For 15 point defects in crystals that contain niobium, the table gives the density of states near the Fermi level and outward shift of the neighbours as calculated with PBE+D3(BJ) using GPAW.

| crystal | crystal structure | defect | DOS within 0.4 eV of the Fermi level (states/eV per atom) | mean outward shift of neighbours (Å) |
|---|---|---|---|---|
| NbWSe3S | P3m1 | W vacancy, cell of 23 atoms | 0.697 | 0.000 |
| NbTeSe | P3m1 | Se vacancy (site 3 of 4), cell of 35 atoms | 0.671 | 0.277 |
| NbWS4 | P-6m2 | W vacancy, cell of 23 atoms | 0.667 | 0.037 |
| Nb2TeSe3 | P3m1 | Te-on-Se antisite (site 1 of 3), +1% biaxial strain in the (0001) plane, cell of 24 atoms | 0.666 | 0.116 |
| TaNbTe4 | P-6m2 | Ta vacancy, cell of 23 atoms | 0.615 | 0.006 |
| Nb2SeS3 | P3m1 | Nb vacancy (next to 3 S and 3 Se), cell of 23 atoms | 0.573 | 0.041 |
| NbWSe2S2 | P3m1 | S vacancy (next to 3 W), cell of 23 atoms | 0.435 | -0.037 |
| NbWMo2S8 | P3m1 | Mo vacancy (site 1 of 2), cell of 35 atoms | 0.412 | 0.059 |
| NbMoSe2S2 | P-6m2 | Nb vacancy, cell of 23 atoms | 0.383 | 0.046 |
| NbWSeS3 | P3m1 | Nb-on-Se antisite, +2% biaxial strain in the (0001) plane, cell of 24 atoms | 0.315 | -0.053 |
| NbWSe4 | P-6m2 | Se vacancy (next to 3 Nb), cell of 23 atoms | 0.277 | 0.156 |
| NbMoSe4 | P-6m2 | Se vacancy (next to 3 Nb), cell of 23 atoms | 0.273 | 0.156 |
| NbMoSe3S | P3m1 | Nb vacancy, cell of 23 atoms | 0.251 | -0.008 |
| NbMoS4 | P-6m2 | S-on-Nb antisite, cell of 24 atoms | 0.205 | 0.044 |
| NbW2MoS8 | P3m1 | S vacancy (site 7 of 8), cell of 35 atoms | 0.204 | -0.023 |

The Se vacancy in NbTeSe has the largest outward shift of the neighbours in the table (0.277 Å). The smallest belongs to the Nb-on-Se antisite in NbWSeS3 (-0.053 Å). Across these crystals, the outward shift of the neighbours gives no clear guide to the density of states near the Fermi level. Crystals that contain sulfur, 10 in number, average 0.011 Å in outward shift of the neighbours. The remaining ones average 0.142 Å.